**Films with (11-20) faces and their mean nearest-neighbour distance and band gap**

The table lists the mean nearest-neighbour distance and band gap of 11 films with (11-20) faces. All values were calculated with r2SCAN in the unnamed code.

| crystal | crystal structure | film | mean nearest-neighbour distance (Å) | band gap (eV) |
|---|---|---|---|---|
| K2ZnCdBi2(11-20) | P-6m2 | 7.2 Å | 2.967 | 0.50 |
| Pb5Te3Se2(11-20) | R-3m | 8.9 Å | 2.962 | 1.26 |
| Al4GaSb5(11-20) | R3m | 4.3 Å | 2.610 | 1.65 |
| Ga3InSb2As2(11-20) | P3m1 | 10.7 Å | 2.527 | 0.89 |
| AlNi(11-20) | R-3m | 8.2 Å | 2.432 | 0.00 |
| CuGeAsSe(11-20) | R3m | 7.9 Å | 2.371 | 0.39 |
| LaY3O6(11-20) | P3m1 | 3.7 Å | 2.141 | 3.32 |
| ZrTiN2(11-20) | R-3m | 4.7 Å | 2.111 | 0.00 |
| TaNbC2(11-20) | P-6m2 | 3.7 Å | 2.053 | 0.00 |
| HfVN2(11-20) | P-6m2 | 8.8 Å | 2.042 | 0.00 |
| CdCN2(11-20) | R-3m | 12.3 Å | 1.495 | 2.54 |

The band gap and the mean nearest-neighbour distance appear unrelated in this table.